Table of minimum optical phonon frequency, maximum zone-centre phonon frequency without LO shift and mean nearest-neighbour distance for crystals that contain chlorine

Calculated minimum optical phonon frequency, maximum zone-centre phonon frequency without LO shift and mean nearest-neighbour distance are given for 7 crystals that contain chlorine. The calculations used PET-OMAD-S and were run in UPET 0.3.1. Mean atomic masses in the table are derived from the formulae, not from the calculations.

```
crystal            structure  min. optical phonon at Γ (cm⁻¹)  mean atomic mass (u)  max. phonon at Γ, no LO shift (cm⁻¹)  mean nearest-neighbour distance (Å)
CaCl2               fluorite                            158.1                    37                                192.48                               2.8675
CsBaI2Cl                Pmmm                            -49.1                   112                                231.95                               3.3754
CaClF           half-Heusler                            122.1                    32                                260.30                               2.6517
KMgCl3      cubic perovskite                             53.5                    34                                292.16                               2.6743
Cs2ScCuCl6             P-3m1                            -32.7                    59                                300.62                               2.7066
Cu2NCl                    C2                             93.8                    44                                573.16                               2.0226
SrHCl               P6_3/mmc                             84.5                    41                               1024.02                               2.5974
```

Crystals with a higher maximum zone-centre phonon frequency without LO shift tend to have a smaller mean nearest-neighbour distance, though not in every case. Cs2ScCuCl6 and CaClF do not follow this tendency. Cs2ScCuCl6 has the higher maximum zone-centre phonon frequency without LO shift (300.62 cm⁻¹ against 260.30 cm⁻¹), but its mean nearest-neighbour distance (2.7066 Å) is larger than that of CaClF (2.6517 Å). At the upper end of the mean nearest-neighbour distance range is CsBaI2Cl with 3.3754 Å. At the lower end is Cu2NCl with 2.0226 Å. Phonon frequencies are tabulated with imaginary values given a negative sign. Where a negative frequency appears, the structure is not stable in the form considered.